**Calculated volumes per atom of crystals that contain tantalum**

We calculated the volumes per atom of 14 crystals that contain tantalum with PET-MAD-S 1.6, using UPET, and the results are given below. The mean atomic mass was derived from the formula rather than computed.

```
crystal             mean atomic mass (u)  volume per atom (Å³)
Ta7Ir (Pm-3)                         182                  17.5
Ti3TaW4 (Cmmm)                       132                  16.5
Ta2SiGe4Pb (P-42m)                   111                  26.0
TaNbCu6Te8 (P-42m)                   105                  26.5
TaZn2 (P6_3/mmc)                     104                  14.5
Ta3Mo2C5 (Immm)                       79                  10.8
TaRuN2 (P-6)                          78                  11.0
TaNbMoP3 (P3m1)                       77                  15.3
TiTaCu6 (Pmm2)                        76                  12.8
TaMoN2 (Pmm2)                         76                  10.4
ScTaN2 (P6_3/mmc)                     63                  10.7
TaNb4C4N (Amm2)                       61                  11.5
TaNbVN3 (P-6)                         61                  10.8
TaNbIn2O8 (P2)                        53                  12.0
```

TaNbCu6Te8 had the largest volume per atom, 26.5 Å³, and TaMoN2 the smallest, 10.4 Å³. On the whole, the volume per atom rose with the mean atomic mass, though not in every case.

A counterexample was TaMoN2 compared with TaNbIn2O8. Its mean atomic mass of 76 u exceeded the 53 u of TaNbIn2O8, but its volume per atom of 10.4 Å³ was smaller than the 12.0 Å³ of TaNbIn2O8. Averaged over the 5 crystals that contain nitrogen, the volume per atom was 10.9 Å³, compared with 16.9 Å³ for the others. A close match in mean atomic mass between TaNbCu6Te8 and TaZn2, 105 u and 104 u, did not carry over to the volume per atom, which was 26.5 Å³ and 14.5 Å³.